Maximum gap near the Fermi level and maximum atomic spin moment of point defects in crystals that contain gallium from calculation

The table lists the maximum gap near the Fermi level and maximum atomic spin moment of 10 point defects in crystals that contain gallium, calculated with LDA in CP2K. The geometries entering these calculations had been relaxed with r2SCAN.

| crystal | crystal structure | defect | max. gap near the Fermi level (eV) | max. spin moment of an atom (μB) |
|---|---|---|---|---|
| GaP | zinc blende | Se-doped, cell of 32 atoms | 0.5 | 0.4 |
| Ga2TeS2 | I4_1md | Sn-doped, cell of 30 atoms | 0.7 | 0.4 |
| Ga2Se3 | Cc | Ga vacancy (site 2 of 2), cell of 29 atoms | 0.9 | 0.3 |
| Ga2CdSe4 | I-4 | Ge-doped, cell of 35 atoms | 0.9 | 0.2 |
| CrGaO3 | R3c | 25% Ge | 1.2 | 3.3 |
| LaGaS2O | Pbcm | As-doped, cell of 40 atoms | 1.5 | 0.5 |
| GaN | wurtzite | 5.56% Cl | 1.5 | 0.0 |
| AlGaB4N6 | Cm | Pb-doped, cell of 72 atoms | 2.0 | 0.4 |
| YGaO3 | P6_3cm | Zn-doped, cell of 30 atoms | 2.8 | 0.2 |
| GaBO3 | R-3c | B vacancy, cell of 39 atoms | 3.0 | 0.9 |

The maximum atomic spin moment is largest for CrGaO3 with 25% Ge (3.3 μB) and smallest for GaN with 5.56% Cl (0.0 μB). Across these crystals, the maximum atomic spin moment does not follow the maximum gap near the Fermi level in any clear way. Averaged over the 4 crystals that contain oxygen, the maximum atomic spin moment is 1.2 μB, against 0.3 μB for the other crystals.